Crystals that contain aluminium compared by net spin moment per atom and volume per atom

Calculations with PBE in VASP supplied the net spin moment per atom and volume per atom for the 8 crystals that contain aluminium listed here.

```
crystal,net moment per atom (μB),volume per atom (Å³)
AlFeF5 (Immm),0.57,12.2
V4AlS8 (F-43m),0.38,17.6
Al3CoAg (R3m),0.20,15.3
ScAl6Ni6 (Immm),0.00,13.2
VAlCu4O6 (F222),0.01,10.0
BaAl9Ni2 (P6/mmm),0.00,18.1
Mn2AlSb (P2_1),1.05,15.2
Mn6AlGaC2 (P4/mmm),0.81,11.0
```

Within this set, volume per atom and net spin moment per atom vary without an evident link. Al3CoAg and Mn2AlSb have nearly the same volume per atom, 15.3 Å³ and 15.2 Å³, but clearly different net spin moments per atom: 0.20 μB and 1.05 μB.